Aluminium vacancies in crystals that contain aluminium: defect formation energy and outward shift of the neighbours

The following 12 aluminium vacancies in crystals that contain aluminium are listed with their defect formation energy and outward shift of the neighbours, as calculated in VASP with r2SCAN.

| crystal | crystal structure | defect | defect formation energy (eV) | mean outward shift of neighbours (Å) |
|---|---|---|---|---|
| Al2InN3 | P3m1 | Al vacancy (site 3 of 4), cell of 47 atoms | 9.25 | 0.197 |
| AlP | zinc blende | Al vacancy, cell of 53 atoms | 4.00 | 0.017 |
| Al5InP6 | P3m1 | Al vacancy (site 1 of 5), cell of 47 atoms | 4.99 | 0.041 |
| MnAl2O4 | spinel | Al vacancy, cell of 27 atoms | 8.25 | 0.247 |
| LuAl3O6 | R3 | Al vacancy (site 1 of 3), cell of 39 atoms | 11.60 | 0.201 |
| YAl2 | cubic Laves | Al vacancy, cell of 23 atoms | 2.32 | −0.018 |
| AlGaInSb3 | P3m1 | Al vacancy, cell of 23 atoms | 2.45 | −0.502 |
| HfAl | P4/mmm | Al vacancy, cell of 31 atoms | 2.76 | 0.005 |
| Al3SbAs2 | P3m1 | Al vacancy (site 3 of 6), cell of 35 atoms | 4.27 | 0.026 |
| AlIn2As3 | I-4m2 | Al vacancy, cell of 29 atoms | 4.40 | −0.150 |
| Al2InBP4 | P3m1 | Al vacancy (site 2 of 2), cell of 31 atoms | 4.25 | −0.037 |
| LuAl2 | cubic Laves | Al vacancy, cell of 23 atoms | 2.22 | −0.050 |

Defect formation energy ranges from 2.22 eV for the Al vacancy in LuAl2 to 11.60 eV for the Al vacancy in LuAl3O6. In most cases, the higher the defect formation energy, the larger the outward shift of the neighbours. Compare the Al vacancy in AlIn2As3 and the Al vacancy in HfAl: defect formation energy 4.40 eV against 2.76 eV, outward shift of the neighbours −0.150 Å against 0.005 Å. Here the higher defect formation energy comes with an outward shift of the neighbours that is smaller.

The defects are neutral. Energies refer to atoms exchanged with the pure elements.